Listed below are 10 crystals of space group I-4 that contain sulfur with their minimum optical phonon frequency, density and band gap. All values were computed with PBEsol using the unnamed code.

```
crystal	min. optical phonon at Γ (cm⁻¹)	density (g/cm³)	band gap (eV)
GaInAu2S4	-25	6.6	0.000
GaAuSnS4	26	5.3	0.778
GaInAg2S4	34	4.9	0.581
NaGaSnS4	79	3.2	2.390
InPS4	80	3.2	2.247
ZnCu2SiS4	80	4.1	1.594
LiGaSnS4	94	3.4	2.233
Li2GaInS4	95	3.2	2.529
Al4SeC2S	157	3.2	1.359
BeSO4	169	2.4	6.999
```

Crystals with a higher minimum optical phonon frequency tend to have a lower density. Counter to this, LiGaSnS4 combines a higher minimum optical phonon frequency than NaGaSnS4 (94 cm⁻¹ against 79 cm⁻¹) with a higher density (3.4 g/cm³ against 3.2 g/cm³). Averaged over the 6 crystals that contain gallium, the minimum optical phonon frequency is 50 cm⁻¹. The average over the others is 122 cm⁻¹. Of the crystals listed, BeSO4 has the highest minimum optical phonon frequency (169 cm⁻¹) and GaInAu2S4 the lowest (-25 cm⁻¹).

Compared with measurement, band gaps from PBEsol are usually too small. Imaginary phonon frequencies are listed as negative numbers. Where such a value appears, the structure is unstable in this form.